The formation energy and density of states near the Fermi level of crystals that contain selenium

The 11 crystals that contain selenium in the table below are compared by their formation energy and density of states near the Fermi level, which were computed with the unnamed code at the PBEsol level. The column for mean atomic mass follows from the formula alone and is therefore not a calculated result.

```
crystal	formation energy (eV/atom)	DOS within 0.2 eV of the Fermi level (states/eV per atom)	mean atomic mass (u)
Si2Se3S (Fmm2)	0.13	0.331	54.2
Cu3SbSe4 (I-42m)	-0.15	0.332	78.5
Cd2SeS (P4/nmm)	-0.51	0.149	84.0
Ba2TiMnSe6 (P-3m1)	-1.32	0.344	85.1
NbSbSe4 (Cmmm)	-0.30	0.363	88.4
ZnCu2PbSe4 (I-42m)	-0.29	0.300	89.4
ZnCd3Se4 (R-3m)	-0.45	0.316	89.8
ZrNbTe2Se2 (P2/m)	-0.84	0.574	99.5
TaSbSe4 (Cmmm)	-0.29	0.267	103.1
PbSe (CsCl type)	-0.34	0.487	143.1
CdPb2Te2Se (I4/mmm)	-0.34	0.128	143.5
```

Comparing the density of states near the Fermi level with the formation energy, no clear relation between the two can be seen for these crystals.

It should be kept in mind that calculations of this kind do not show whether all of these crystals can actually be made, and some of them exist only on paper.